## Computed surface energy and mean nearest-neighbour distance for selected films that contain aluminium

We calculated the surface energy and mean nearest-neighbour distance for 12 films that contain aluminium with SevenNet-0 in SevenNet 0.13.0. The results are given in the table.

| crystal | crystal structure | film | surface energy (J/m²) | mean nearest-neighbour distance (Å) |
|---|---|---|---|---|
| AlGaSbAs(11-20) | R3m | 6.3 Å | 0.43 | 2.499 |
| Al2Ga3Sb2As3(100) | I-4m2 | 6.3 Å | 0.47 | 2.498 |
| Al2NiCu2Ag(110) | P4mm | 6.4 Å | 1.11 | 2.497 |
| Al2SbAs(11-20) | R3m | 6.3 Å | 0.46 | 2.492 |
| Al2CoPt(010) | Pmc2_1 | 5.2 Å | 1.41 | 2.468 |
| AlIn2AsP2(11-20) | P3m1 | 8.3 Å | 0.54 | 2.461 |
| Al8Co3(100) | C2/m | 8.1 Å | 0.66 | 2.421 |
| AlGa2AsP2(11-20) | P3m1 | 4.0 Å | 0.55 | 2.348 |
| Y2ScAlN4(11-20) | R-3m | 4.9 Å | 2.11 | 2.150 |
| Sc3Al2N5(110) | I4/mmm | 6.5 Å | 0.91 | 2.067 |
| Mn2AlB2(100) | Cmmm | 4.3 Å | 2.51 | 2.014 |
| YAlO3(11-20) | R-3c | 10.5 Å | 1.19 | 1.951 |

- In this set, the mean nearest-neighbour distance ranged from 1.951 Å for YAlO3(11-20) to 2.499 Å for AlGaSbAs(11-20).
- The table showed a tendency for the mean nearest-neighbour distance to be smaller in crystals whose surface energy was higher.
- One exception was Al2NiCu2Ag(110). Its surface energy of 1.11 J/m² was higher than the 0.54 J/m² of AlIn2AsP2(11-20), but its mean nearest-neighbour distance of 2.497 Å was larger than the 2.461 Å of AlIn2AsP2(11-20).